Formation energy and lattice parameter a across crystals of space group P4/m that contain nickel

Below are formation energy and lattice parameter a of 8 crystals of space group P4/m that contain nickel, calculated with PBEsol using VASP. The mean atomic mass needs no calculation, just the formula.

```
crystal   formation energy (eV/atom)  mean atomic mass (u)  a (Å)
VCrNi8                       -0.1108                  57.2   5.53
Fe2CoNi2                     -0.0315                  57.6   5.54
Ni8WMo                       -0.1184                  74.9   5.66
Al5Ni4Cu                     -0.6015                  43.3   6.48
Co4Ni5Pd                      0.1063                  63.6   6.57
Al5NiRh4                     -0.9890                  60.5   6.61
In5Ni4Cu                     -0.1014                  87.2   6.97
Ni4CuSn5                      0.0153                  89.2   7.18
```

The lattice parameter a ranges from 5.53 Å for VCrNi8 to 7.18 Å for Ni4CuSn5. A higher mean atomic mass usually goes with a larger lattice parameter a. Fe2CoNi2 and Al5Ni4Cu go against this: Fe2CoNi2 has the higher mean atomic mass (57.6 u vs 43.3 u), yet its lattice parameter a is smaller (5.54 Å vs 6.48 Å). The 3 crystals that contain copper have a mean lattice parameter a of 6.88 Å, the others 5.98 Å.